**Volume per atom, transverse speed of sound and formation energy of crystals that contain gallium**

UPET calculations with PET-MAD-S 1.6+D3(BJ) give the volume per atom, transverse speed of sound and formation energy of the 17 crystals that contain gallium listed here.

| crystal | volume per atom (Å³) | transverse speed of sound (km/s) | formation energy (eV/atom) |
|---|---|---|---|
| Sc4AlGa3N8 (Cm) | 10.054 | 5.18 | -1.4248 |
| Sc4AlGa2InN8 (Cm) | 10.469 | 4.82 | -1.3773 |
| Sc4GaN5 (C2/m) | 10.813 | 5.50 | -1.8806 |
| Al3GaIn2N6 (P31c) | 12.083 | 4.22 | -0.9385 |
| Al3GaPN3 (P6_3mc) | 12.587 | 4.92 | -1.0697 |
| Y2AlGa3In2N8 (Pm) | 13.780 | 3.11 | -0.8287 |
| Be2GaCuS4 (I-42m) | 16.184 | 3.65 | -1.0211 |
| AlGaIn2S6 (R3) | 19.657 | 2.74 | -0.9063 |
| AlGa3In2P6 (C2) | 21.658 | 3.18 | -0.4845 |
| Al3GaAs3P (R3m) | 21.939 | 3.30 | -0.5826 |
| Al4GaAs5 (Cm) | 22.553 | 3.14 | -0.5658 |
| GaAsS4 (I-4) | 23.403 | 2.30 | -0.4381 |
| Al2Ga2InAs5 (Cm) | 23.506 | 2.78 | -0.4815 |
| Ga6Cu2AsP3Te4 (Fmm2) | 23.538 | 2.57 | -0.3859 |
| Al3Ga3Sb3AsP2 (P31m) | 24.556 | 2.82 | -0.3520 |
| Al2Ga3Sb3As2 (Imm2) | 26.089 | 2.61 | -0.3007 |
| Ga2InSb3 (P3m1) | 30.398 | 2.15 | -0.1809 |

Sc4GaN5 has the highest transverse speed of sound (5.50 km/s), Ga2InSb3 the lowest (2.15 km/s). Formation energy and transverse speed of sound tend to move in opposite directions across the table. The trend does not hold for AlGa3In2P6 and AlGaIn2S6: with a higher formation energy (-0.4845 eV/atom against -0.9063 eV/atom), AlGa3In2P6 has a higher transverse speed of sound (3.18 km/s against 2.74 km/s). A mean transverse speed of sound of 5.17 km/s holds for the 3 crystals that contain scandium, compared with 3.11 km/s for the others.

Calculations of this kind cannot confirm that every crystal here can be made. Some exist only on paper.